Listed below are the band gaps of 10 crystals that contain potassium, as calculated with PBE+D2 in Quantum ESPRESSO. All structures were first relaxed with PBE, and these relaxed structures were used here. Mean atomic masses are derived from the formulas and do not come from the calculations.

| crystal | band gap (eV) | mean atomic mass (u) |
|---|---|---|
| K4P3I3 (Cm) | 1.9 | 63.0 |
| K4P3Br3 (Cm) | 1.9 | 48.9 |
| KCuMoN2 (P-4m2) | 0.0 | 45.3 |
| KNaCu2Mo2N4 (P-42m) | 0.0 | 43.7 |
| RbKZn2F6 (Fm-3m) | 3.7 | 36.9 |
| KNbO3 (Amm2) | 2.2 | 36.0 |
| KNbO3 (R3m) | 2.5 | 36.0 |
| KLiNb2O6 (R3) | 4.0 | 32.8 |
| KZnF3 (cubic perovskite) | 3.7 | 32.3 |
| K2LiAlF6 (Fm-3m) | 7.5 | 22.6 |

On the whole, mean atomic mass and band gap move in opposite directions: where the mean atomic mass is higher, the band gap tends to be smaller. Against this tendency, K4P3I3 has a higher mean atomic mass than KCuMoN2 (63.0 u against 45.3 u) but a larger band gap (1.9 eV against 0.0 eV). Likewise, K4P3Br3 has a higher mean atomic mass than KNaCu2Mo2N4 (48.9 u and 43.7 u, respectively), while its band gap is larger than that of KNaCu2Mo2N4 (1.9 eV against 0.0 eV). A mean band gap of 5.0 eV is found for the 3 crystals that contain fluorine, and one of 1.8 eV for all others.

Band gaps calculated with PBE+D2 are usually smaller than measured ones.